Calculated mean nearest-neighbour distance and density for crystals of space group C2/m that contain silicon

For 9 crystals of space group C2/m that contain silicon we calculated the mean nearest-neighbour distance and density with MACE-MPA-0 in MACE, and the results are gathered in the table below. The mean atomic mass is not a result of the calculations but follows directly from the chemical formula.

<table>
<tr><th>crystal</th><th>mean atomic mass (u)</th><th>mean nearest-neighbour distance (Å)</th><th>density (g/cm³)</th></tr>
<tr><td>SiGeSn2</td><td>84.5</td><td>2.535</td><td>5.1</td></tr>
<tr><td>TiWSi4</td><td>57.3</td><td>2.613</td><td>7.0</td></tr>
<tr><td>ZrNbCo4Si4</td><td>53.2</td><td>2.335</td><td>6.8</td></tr>
<tr><td>Si3Sn</td><td>50.7</td><td>2.424</td><td>3.6</td></tr>
<tr><td>SiSn3O8</td><td>42.7</td><td>1.916</td><td>6.3</td></tr>
<tr><td>Co2NiPdSi8</td><td>42.3</td><td>2.328</td><td>5.1</td></tr>
<tr><td>LuYSi2O7</td><td>39.3</td><td>1.750</td><td>5.0</td></tr>
<tr><td>Si5C</td><td>25.4</td><td>2.040</td><td>2.5</td></tr>
<tr><td>Mg4SiGeO8</td><td>23.3</td><td>1.886</td><td>3.7</td></tr>
</table>

- TiWSi4 shows the largest mean nearest-neighbour distance in this set, 2.613 Å, and LuYSi2O7 the smallest, 1.750 Å.
- Sorting the table by mean atomic mass shows the mean nearest-neighbour distance mostly rising with it, so crystals with a higher mean atomic mass usually have a larger mean nearest-neighbour distance.
- The tendency does not hold for SiGeSn2 and TiWSi4. Although the mean atomic mass of SiGeSn2 is higher (84.5 u against 57.3 u), its mean nearest-neighbour distance is smaller than that of TiWSi4 (2.535 Å against 2.613 Å).
- Although the mean atomic mass of SiSn3O8 (42.7 u) is almost equal to that of Co2NiPdSi8 (42.3 u), the two crystals differ markedly in mean nearest-neighbour distance: 1.916 Å against 2.328 Å.